Elastic constant C12 and minimum optical phonon frequency across a set of crystals that contain tin

We calculated the elastic constant C12 and minimum optical phonon frequency of 10 crystals that contain tin with MACE-MPA-0+D3(BJ), running the calculations in MACE. The table gathers the results. One column needs no calculation at all: the mean atomic mass comes straight from the formula.

| crystal | C12 (GPa) | mean atomic mass (u) | min. optical phonon at Γ (cm⁻¹) |
|---|---|---|---|
| MgZnSn2O6 (R3) | 134.20 | 42 | 123.1 |
| Al2CdSnO6 (P-3m1) | 118.10 | 38 | 64.0 |
| ZrGe2SnO6 (R3m) | 113.97 | 45 | 71.8 |
| LaTaSn2O6 (R-3) | 109.44 | 65 | −70.7 |
| BaSnO3 (cubic perovskite) | 78.53 | 61 | 120.0 |
| SrSnO3 (cubic perovskite) | 75.18 | 51 | 60.8 |
| Li8SnO6 (P6_3cm) | 61.98 | 18 | 94.9 |
| Sn5Se2S8 (P3m1) | 43.45 | 67 | 15.6 |
| TiSn2Se3S3 (P3m1) | 39.83 | 69 | 22.1 |
| GeSn2Se6 (P-31m) | 33.54 | 87 | 41.2 |

Sort the rows by minimum optical phonon frequency and the mean atomic mass mostly drops as you go, so a higher minimum optical phonon frequency usually means a lower mean atomic mass. BaSnO3 and Al2CdSnO6 run against this tendency. BaSnO3 has the higher minimum optical phonon frequency of the two (120.0 cm⁻¹ and 64.0 cm⁻¹), while its mean atomic mass is higher (61 u and 38 u). Start by finding the ends of the range. MgZnSn2O6 has the highest minimum optical phonon frequency in the table, 123.1 cm⁻¹, and LaTaSn2O6 has the lowest minimum optical phonon frequency, −70.7 cm⁻¹. Look first for negative entries among the phonon frequencies. Each one stands for an imaginary frequency, which shows that this form of the structure is not stable. We cannot tell from these calculations whether all of the crystals can be made. Some of them exist only on paper.